## Results for films with (001) faces that contain sulfur: mean nearest-neighbour distance and surface energy

Below are 10 films with (001) faces that contain sulfur. For each, the mean nearest-neighbour distance and surface energy were calculated. The calculations used SevenNet-l3i5 in SevenNet.

| crystal | crystal structure | film | mean nearest-neighbour distance (Å) | surface energy (J/m²) |
|---|---|---|---|---|
| CaSO4(001) | Cmcm | 10.5 Å | 1.63 | 0.330 |
| CuS2(001) | Pa-3 | 11.6 Å | 2.17 | 0.136 |
| S(001) | Cmmm | 15.5 Å | 2.22 | -0.844 |
| MnS2(001) | Pa-3 | 5.4 Å | 2.28 | 0.569 |
| V4GaS8(001) | F-43m | 14.4 Å | 2.30 | 0.279 |
| CoSbS(001) | P2_13 | 5.8 Å | 2.32 | 0.657 |
| Pd4S(001) | P-42_1c | 5.5 Å | 2.34 | 0.831 |
| NbS2(001) | rutile | 8.2 Å | 2.40 | 0.712 |
| BaAg2SnS4(001) | I222 | 4.2 Å | 2.52 | 0.199 |
| MnS(001) | rock salt | 15.3 Å | 2.54 | 0.220 |

No clear trend links the mean nearest-neighbour distance to the surface energy in these crystals.